For this table we took 12 crystals that contain tungsten and ran PBE calculations in SIESTA to get their volumes per atom. The mean atomic mass in the table was not a calculated result. It followed directly from the formula.

```
crystal            mean atomic mass (u)  volume per atom (Å³)
Nb2RuWO8 (Cmm2)                   49.89                  11.6
Ru3WO8 (P2/m)                     51.25                  11.0
CdCuW2O8 (P2)                     55.97                  12.3
NbRuW2O8 (Cmmm)                   57.47                  11.4
Ir2RuWO8 (Cmmm)                   66.45                  11.1
WMo2N3 (P6_3/mmc)                 69.63                  10.2
NbW3C3 (R3m)                      97.21                  11.6
CuRuW2 (I4/mmm)                  133.07                  14.6
PtRuW2 (Pmm2)                    165.96                  15.3
W6Mo (C2/m)                      171.28                  16.1
AgW6 (Fmmm)                      172.99                  16.4
TaW7 (Im-3m)                     183.48                  16.4
```

When we lined up volume per atom against mean atomic mass, the crystals with a larger volume per atom mostly had a higher mean atomic mass too, though not in every case. Nb2RuWO8 and WMo2N3 were among the cases that broke the trend. With 11.6 Å³, Nb2RuWO8 had a volume per atom that was larger than the 10.2 Å³ of WMo2N3, and still its mean atomic mass of 49.89 u was lower than the 69.63 u of WMo2N3. Among the 5 crystals that contain oxygen, the average volume per atom was 11.5 Å³, against 14.4 Å³ among all the others.

We should keep in mind that calculations of this kind do not settle whether all of these crystals can be made. Some are known only on paper.